# Mean nearest-neighbour distance and formation energy, crystals of four elements

Listed below are 9 crystals of four elements. Their mean nearest-neighbour distance and formation energy were calculated in the unnamed code with r2SCAN.

| crystal | mean nearest-neighbour distance (Å) | formation energy (eV/atom) |
|---|---|---|
| Ni2CuAgSn4 (P2/m) | 2.5864 | -0.07 |
| ZnSnSbP (I2_12_12_1) | 2.5085 | -0.13 |
| InPd4Sn2Sb (I4/mmm) | 2.7308 | -0.24 |
| Ti2NbWSi4 (Pmm2) | 2.6127 | -0.31 |
| ZnCdHg4Te6 (Cm) | 2.7608 | -0.31 |
| ZrAsN2Cl (I-4m2) | 2.1272 | -0.37 |
| Mg2HfNbO6 (P4/mmm) | 2.1453 | -2.56 |
| Li2VO2F (C2/m) | 1.9836 | -2.67 |
| KLiNb2O6 (R3) | 1.9766 | -2.73 |

Crystals with a higher formation energy mostly have a larger mean nearest-neighbour distance. An exception is Ni2CuAgSn4: its formation energy is higher than that of ZnCdHg4Te6 (-0.07 eV/atom against -0.31 eV/atom), yet its mean nearest-neighbour distance is smaller (2.5864 Å against 2.7608 Å).